## Calculated Fermi velocities of crystals that contain aluminium

Listed here are 14 crystals that contain aluminium together with their Fermi velocities, as calculated in FLEUR at the PBE level. Structural relaxation was carried out separately, with PBEsol, before these values were calculated. Mean atomic masses are taken from the chemical formula rather than from the calculations.

| crystal | structure | mean atomic mass (u) | mean Fermi velocity (×10⁵ m/s) |
|---|---|---|---|
| TiAl2Ag | P-6m2 | 52.4 | 3.94 |
| ZnAlAu | half-Heusler | 96.4 | 12.02 |
| MnAlFe2 | Heusler | 48.4 | 1.23 |
| AlCoCu | I4mm | 49.8 | 4.04 |
| Al3Ir | Cu3Au type | 68.3 | 9.38 |
| Al3Mo | Cu3Au type | 44.2 | 4.06 |
| AlCu2Ru | F-43m | 63.8 | 5.19 |
| Al3Ni | R-3m | 34.9 | 6.90 |
| Ta2AlRu | I4/mmm | 122.5 | 4.08 |
| AlFe3 | Cu3Au type | 48.6 | 2.83 |
| AlGa | CsCl type | 48.4 | 16.02 |
| AlAu3 | Cu3Au type | 154.5 | 10.87 |
| AlCo2Mo | P4/mmm | 60.2 | 3.89 |
| ZnAl | Fd-3m | 46.2 | 13.30 |

The mean atomic mass and the Fermi velocity do not appear to be related in any consistent way here. AlFe3 and AlGa are well matched in mean atomic mass (48.6 u, 48.4 u) yet far apart in Fermi velocity (2.83 ×10⁵ m/s, 16.02 ×10⁵ m/s).